Films that contain tin: band gap and mean nearest-neighbour distance

r2SCAN calculations in VASP give the band gap and mean nearest-neighbour distance of the 12 films that contain tin listed here.

```
crystal        crystal structure    film  band gap (eV)  mean nearest-neighbour distance (Å)
PtSn(10-10)            NiAs type   7.1 Å           0.00                               2.6869
PbSnS2(010)                 Amm2  10.3 Å           1.19                               2.5851
SnO2(101)                 rutile   5.3 Å           1.39                               2.0021
ZnSnAs2(110)               I-42d   4.1 Å           1.14                               2.4665
Sn3Te2Se(010)               C2/m  19.7 Å           0.00                               2.9577
Cu2SnS3(010)                  Cc  11.6 Å           0.32                               2.2910
LiPd2Sn(110)             Heusler   6.6 Å           0.00                               2.6309
ZnSnSb2(110)               I-42d   4.5 Å           0.67                               2.6666
AuSn(110)                 P4/mmm  14.6 Å           0.00                               2.9647
WSnTe4(110)                 Imma  11.1 Å           0.00                               2.7076
Ag3Sn(100)                  Pmmn   4.8 Å           0.00                               2.9429
SnS2(110)                  I-42d   6.1 Å           1.45                               2.4382
```

At 2.9647 Å, the mean nearest-neighbour distance of AuSn(110) is the largest in the table. At 2.0021 Å, that of SnO2(101) is the smallest. As a rule, where the mean nearest-neighbour distance is larger, the band gap is smaller. Exceptions exist. For PbSnS2(010), the mean nearest-neighbour distance is 2.5851 Å and the band gap 1.19 eV, for Cu2SnS3(010) they are 2.2910 Å and 0.32 eV, so the mean nearest-neighbour distance of PbSnS2(010) is larger while its band gap is larger. For LiPd2Sn(110), mean nearest-neighbour distance 2.6309 Å and band gap 0.00 eV, for ZnSnSb2(110), 2.6666 Å and 0.67 eV: close in mean nearest-neighbour distance, clearly apart in band gap.